We calculated the minimum direct gap and lattice parameter a of 6 crystals with the half-Heusler structure with r2SCAN+rVV10, using the unnamed plane-wave code, and collect the results in the table below.

| crystal | minimum direct gap (eV) | a (Å) |
|---|---|---|
| TiNiGe | 1.65 | 5.603 |
| HfNiGe | 1.53 | 5.801 |
| NbFeSb | 1.41 | 5.908 |
| YNiBi | 1.00 | 6.421 |
| LaNiBi | 0.99 | 6.672 |
| YPtSb | 0.55 | 6.560 |

With a lattice parameter a of 6.672 Å, LaNiBi stands at the upper end of the range, while TiNiGe, at 5.603 Å, marks the lower end. For the majority of entries, a crystal whose minimum direct gap is larger than that of another has a smaller lattice parameter a. For LaNiBi and YPtSb the trend is reversed: LaNiBi has the larger minimum direct gap of the two (0.99 eV against 0.55 eV), while its lattice parameter a is larger (6.672 Å against 6.560 Å).